Results for crystals of three elements: minimum direct gaps

We calculated the minimum direct gaps of 9 crystals of three elements with revTPSS, using VASP, and the results are given below. Before these calculations, the crystal structures were relaxed with PBE. The mean atomic mass came from the formula, not from the calculations.

| crystal | minimum direct gap (eV) | mean atomic mass (u) |
|---|---|---|
| LiGaO2 (P4/mmm) | 1.0 | 27.2 |
| Lu3NbO7 (Cmcm) | 2.9 | 66.3 |
| LuYO3 (R-3c) | 3.7 | 62.4 |
| LiInTe2 (I-42d) | 1.6 | 94.2 |
| Sc2GaN3 (P-3m1) | 2.0 | 33.6 |
| NbAlO4 (P2_1/c) | 2.2 | 30.6 |
| AlPO4 (P3_121) | 5.9 | 20.3 |
| Hf3SnO8 (Amm2) | 3.0 | 65.2 |
| CsTlF3 (Fm-3m) | 2.8 | 78.9 |

The values showed no evident connection between minimum direct gap and mean atomic mass. The minimum direct gap ranged from 1.0 eV for LiGaO2 to 5.9 eV for AlPO4.